Below are 18 crystals of space group Amm2. Their mean nearest-neighbour distance and density come from calculations with PET-OMat-S, run in UPET 0.3.1. The mean atomic mass follows from the formula alone. No calculation of the crystal is needed for it. These results come from calculations alone. They do not show that all of the crystals can be made, and some have only ever existed on paper.

\begin{tabular}{lrrr}
\hline
crystal & mean nearest-neighbour distance (Å) & mean atomic mass (u) & density (g/cm³) \\
\hline
NaLiTaNbSe6 & 2.49 & 78 & 3.61 \\
Mg4SiGe3 & 2.76 & 43 & 3.65 \\
B4AsP2N & 1.80 & 24 & 3.71 \\
Si3Ge5 & 2.42 & 56 & 4.15 \\
In4SbAsP2 & 2.64 & 90 & 5.02 \\
Li2Ta2P3Cl3 & 2.52 & 58 & 5.13 \\
Cd3CoSe4 & 2.54 & 89 & 5.36 \\
Zr3Ti5N4 & 2.13 & 47 & 5.68 \\
VMnC2 & 1.84 & 32 & 6.68 \\
NbAlCo & 2.52 & 60 & 6.98 \\
Fe2SbAs & 2.46 & 77 & 8.09 \\
Zr4Ta2NiGe2 & 2.70 & 103 & 9.24 \\
Ti2TaPd3Ge3 & 2.57 & 90 & 9.42 \\
Ta2V3CN4 & 2.13 & 58 & 9.96 \\
CoPd5Ge3 & 2.46 & 90 & 10.03 \\
Pd5RuGe3 & 2.51 & 95 & 10.21 \\
ZrNbIr2 & 2.67 & 142 & 13.47 \\
TaW & 2.76 & 182 & 17.72 \\
\hline
\end{tabular}

The mean nearest-neighbour distance and the mean atomic mass tend to move together. A crystal with a larger mean nearest-neighbour distance usually has a higher mean atomic mass as well. The tendency does not hold everywhere. Take Mg4SiGe3 and CoPd5Ge3. The mean nearest-neighbour distance of Mg4SiGe3 is 2.76 Å and that of CoPd5Ge3 is 2.46 Å, so Mg4SiGe3 has the larger mean nearest-neighbour distance. Even so, the mean atomic mass of Mg4SiGe3 is lower than that of CoPd5Ge3, 43 u compared with 90 u.